Density, lattice parameter a and Fermi velocity of crystals with the half-Heusler structure: calculated values

This table holds calculated density, lattice parameter a and Fermi velocity for 9 crystals with the half-Heusler structure. The calculations used LDA and were run in GPAW 26.7.0.

| crystal | density (g/cm³) | a (Å) | mean Fermi velocity (×10⁵ m/s) |
|---|---|---|---|
| AlCoNi | 6.219 | 5.365 | 1.629 |
| CoMoSi | 7.489 | 5.454 | 1.858 |
| CoRuSi | 7.938 | 5.399 | 1.949 |
| MgNiP | 4.572 | 5.491 | 5.822 |
| MgCuBi | 8.058 | 6.255 | 8.103 |
| InAuBi | 11.424 | 6.715 | 8.160 |
| MgAgSn | 6.471 | 6.362 | 10.169 |
| MgCuSn | 6.117 | 6.076 | 10.232 |
| MgAuSn | 8.807 | 6.353 | 10.258 |

Of the crystals in the table, InAuBi has the largest lattice parameter a, at 6.715 Å, and AlCoNi has the smallest lattice parameter a, at 5.365 Å. The lattice parameter a and the Fermi velocity tend to move together in this set: crystals with a larger lattice parameter a usually have a higher Fermi velocity. Against this trend, InAuBi has a Fermi velocity of 8.160 ×10⁵ m/s, which is lower than the 10.232 ×10⁵ m/s of MgCuSn, although its lattice parameter a of 6.715 Å is larger than the 6.076 Å of MgCuSn.